Density and volume per atom across a set of crystals of space group Pnma

This update covers 9 crystals of space group Pnma, with the density and volume per atom of each calculated with PBE in CP2K.

| crystal | density (g/cm³) | volume per atom (Å³) |
|---|---|---|
| TiSi | 4.210 | 15.0 |
| TiSe | 5.936 | 17.7 |
| In2O3 | 7.124 | 12.9 |
| ZrTe | 7.266 | 25.0 |
| PdGe | 8.826 | 16.8 |
| CoPdAs | 9.540 | 13.9 |
| ZnPd2 | 10.304 | 14.9 |
| CoWSi | 11.931 | 12.6 |
| CoWP | 12.465 | 12.2 |

- Of the crystals in the table, ZrTe has the largest volume per atom, at 25.0 Å³, and CoWP the smallest, at 12.2 Å³.
- Where the density is higher, the volume per atom is usually smaller.
- Compare ZrTe with TiSi. The density is higher for ZrTe (7.266 g/cm³ against 4.210 g/cm³), but the volume per atom of ZrTe is larger (25.0 Å³ against 15.0 Å³).
- ZrTe has the larger volume per atom, yet it is the denser of the two. The reason is that its atoms are heavier on average, 109.4 u against 38.0 u for TiSi. Since density is the mean atomic mass divided by the volume per atom, that accounts for it.
- The density barely separates In2O3 from ZrTe, at 7.124 g/cm³ and 7.266 g/cm³, while the volume per atom does, at 12.9 Å³ and 25.0 Å³.
- If we take only the 3 crystals that contain cobalt, their mean volume per atom is 12.9 Å³, while the rest of the table averages 17.1 Å³.

As is usual for PBE, expect slightly larger volumes than measured and therefore slightly lower densities.